## Crystals of three elements: volume per atom, elastic constant C11 and elastic constant C12

Values of volume per atom, elastic constant C11 and elastic constant C12 were computed with PBE in the unnamed plane-wave code for 14 crystals of three elements. They are listed below.

| crystal | structure | volume per atom (Å³) | C11 (GPa) | C12 (GPa) |
|---|---|---|---|---|
| Ni2PdSn | Heusler | 14.2 | 152.3 | 161.5 |
| NbAlCo2 | P4/mmm | 12.9 | 301.6 | 131.0 |
| Al2CoCu | Heusler | 12.4 | 184.8 | 130.2 |
| LaAl3O6 | R3 | 10.3 | 352.1 | 125.8 |
| Ti3Sn3N8 | P-6 | 15.6 | 147.6 | 111.1 |
| Sc2ZnO4 | spinel | 12.2 | 225.4 | 109.2 |
| LiZnC12 | P6/mmm | 13.5 | 593.1 | 96.4 |
| ZnNiSe2 | R-3m | 17.4 | 134.7 | 58.8 |
| ZnHg3Se4 | P-43m | 28.7 | 57.7 | 39.5 |
| LiCuCl2 | P3m1 | 20.4 | 49.7 | 30.2 |
| ZnCdTe2 | R3m | 32.8 | 62.6 | 26.1 |
| CdHg2Te3 | P3m1 | 36.6 | 55.5 | 26.0 |
| ZrAs2S6 | P4_2/m | 29.2 | 22.5 | 0.6 |
| SiGeO4 | I-4 | 15.9 | 71.0 | -15.2 |

For most crystals in the table, a higher elastic constant C11 corresponds to a smaller volume per atom. One exception is LiZnC12. Its elastic constant C11 is higher than that of Sc2ZnO4 (593.1 GPa against 225.4 GPa), but its volume per atom, 13.5 Å³, is larger than that of Sc2ZnO4, 12.2 Å³.

ZnCdTe2 and LiCuCl2 also deviate from the trend: ZnCdTe2 has the higher elastic constant C11 (62.6 GPa against 49.7 GPa), but its volume per atom is larger (32.8 Å³ against 20.4 Å³). Of all crystals in the table, CdHg2Te3 has the largest volume per atom, at 36.6 Å³. LaAl3O6 has the smallest, at 10.3 Å³. For the 3 crystals that contain aluminium, the mean volume per atom is 11.9 Å³. The rest have a mean of 21.5 Å³.